This table lists the maximum shift of a host atom, outward shift of the neighbours and defect formation energy of 8 titanium vacancies. We calculate all values with r2SCAN in the unnamed plane-wave code.

```
crystal,crystal structure,defect,max. shift of a host atom (Å),mean outward shift of neighbours (Å),defect formation energy (eV)
Ti2SiGeO8,Immm,"Ti vacancy, cell of 35 atoms",0.27,0.105,15.123
TiW,P2_1/m,"Ti vacancy, cell of 31 atoms",0.26,-0.038,3.089
Ti3TaSi4,Pmmm,"Ti vacancy (site 1 of 3), cell of 31 atoms",0.19,-0.092,2.021
Ba2ZrTiO6,Fm-3m,"Ti vacancy, cell of 39 atoms",0.13,0.130,16.509
Ti3CN2,C2/m,"Ti vacancy (site 3 of 4), cell of 35 atoms",0.11,0.069,5.276
TiTaNb2N4,P3m1,"Ti vacancy, +1.5% biaxial strain in the (0001) plane, cell of 31 atoms",0.09,0.080,2.918
Ti5Ni4P4,I4/m,"Ti vacancy (4-fold site), cell of 25 atoms",0.05,0.013,3.210
Ti3Sn,Cu3Au type,"Ti vacancy, cell of 31 atoms",0.02,-0.004,1.255
```

At 0.130 Å, the outward shift of the neighbours of the Ti vacancy in Ba2ZrTiO6 is the largest in the table. The Ti vacancy in Ti3TaSi4 sits at the other end with −0.092 Å. As a rule, though not without exceptions, the outward shift of the neighbours is larger where the defect formation energy is higher. The Ti vacancy in Ti5Ni4P4 breaks the pattern relative to the Ti vacancy in TiTaNb2N4. Its defect formation energy is higher (3.210 eV against 2.918 eV), while its outward shift of the neighbours is smaller (0.013 Å against 0.080 Å). Each defect energy describes a neutral defect whose atoms come from or go to the pure elements.